The volume per atom and density of crystals of space group P2/m from calculation

For 7 crystals of space group P2/m, the table gives the volume per atom and density as calculated with r2SCAN in VASP 6.6.1. The mean atomic mass is not computed but derived from the chemical formula.

\begin{tabular}{lrrr}
\hline
crystal & mean atomic mass (u) & volume per atom (Å³) & density (g/cm³) \\
\hline
Pd5PtSn8 & 119.78 & 21.215 & 9.37 \\
Ga3SbAs2 & 80.13 & 20.537 & 6.48 \\
CaIn2C2 & 58.75 & 18.182 & 5.37 \\
TiAl & 37.42 & 16.145 & 3.85 \\
Zr4SiN3 & 54.38 & 14.110 & 6.40 \\
Nb2O5 & 37.97 & 13.806 & 4.57 \\
HfTiNb2N4 & 58.52 & 10.652 & 9.12 \\
\hline
\end{tabular}

In general, the volume per atom is larger for crystals whose mean atomic mass is higher. HfTiNb2N4 runs against this tendency: its mean atomic mass is higher than that of TiAl (58.52 u vs. 37.42 u), but its volume per atom is smaller (10.652 Å³ vs. 16.145 Å³). For CaIn2C2 and HfTiNb2N4, the mean atomic mass is almost the same (58.75 u, 58.52 u), while the volume per atom differs clearly (18.182 Å³, 10.652 Å³). Pd5PtSn8 has the largest volume per atom in the table (21.215 Å³), and HfTiNb2N4 has the smallest volume per atom (10.652 Å³).